Crystals of space group P4/mmm that contain oxygen: mean nearest-neighbour distance, minimum direct gap and density

Below are 8 crystals of space group P4/mmm that contain oxygen with their mean nearest-neighbour distance, minimum direct gap and density. All values come from WC calculations run in GPAW.

| crystal | mean nearest-neighbour distance (Å) | minimum direct gap (eV) | density (g/cm³) |
|---|---|---|---|
| Cs2TaNbO6 | 2.217 | 1.354 | 7.67 |
| K2TaNbO6 | 2.155 | 1.957 | 5.87 |
| KLaSn2O6 | 2.181 | 2.102 | 6.37 |
| BaZrAl2O6 | 2.001 | 2.105 | 6.00 |
| Mg2ZnCdO4 | 2.198 | 2.273 | 5.67 |
| LaAl2BiO6 | 2.039 | 3.214 | 7.71 |
| Mg3ZnO4 | 2.106 | 3.517 | 4.43 |
| Ba2ZrSnO6 | 2.241 | 3.596 | 6.74 |

In this set, the mean nearest-neighbour distance does not follow the density in any clear way. The mean nearest-neighbour distance is largest for Ba2ZrSnO6 and smallest for BaZrAl2O6, with values of 2.241 Å and 2.001 Å.